The table lists the mean nearest-neighbour distance, band gap and surface energy of 10 films that contain nitrogen. All values were calculated with AM05 in SIESTA.

| crystal | crystal structure | film | mean nearest-neighbour distance (Å) | band gap (eV) | surface energy (J/m²) |
|---|---|---|---|---|---|
| AlN(11-20) | wurtzite | 9.4 Å | 1.8520 | 3.142 | 2.515 |
| InN(110) | zinc blende | 12.5 Å | 2.1468 | 0.428 | 1.358 |
| YSc2N3(110) | I4/mmm | 4.6 Å | 2.1564 | 0.259 | 1.117 |
| Hf3C2N(001) | I4/mmm | 20.6 Å | 2.2415 | 0.000 | 2.037 |
| TiHgN2(11-20) | P3m1 | 5.1 Å | 1.9055 | 1.466 | 1.246 |
| Na3N(11-20) | P6/mmm | 6.6 Å | 2.3563 | 0.000 | 0.456 |
| Ba2N(10-11) | R-3m | 13.4 Å | 2.6124 | 0.000 | 0.468 |
| SrZnNF(100) | P4/nmm | 7.3 Å | 2.1656 | 1.158 | 0.867 |
| Cd2NF(11-20) | R-3m | 5.2 Å | 2.2620 | 0.000 | 1.179 |
| ZrNF(110) | half-Heusler | 5.5 Å | 2.1748 | 2.490 | 1.177 |

Where the band gap is larger, the mean nearest-neighbour distance is mostly smaller. Compare ZrNF(110) with InN(110). With 2.490 eV against 0.428 eV, ZrNF(110) has the larger band gap. Its mean nearest-neighbour distance, however, is larger, at 2.1748 Å against 2.1468 Å.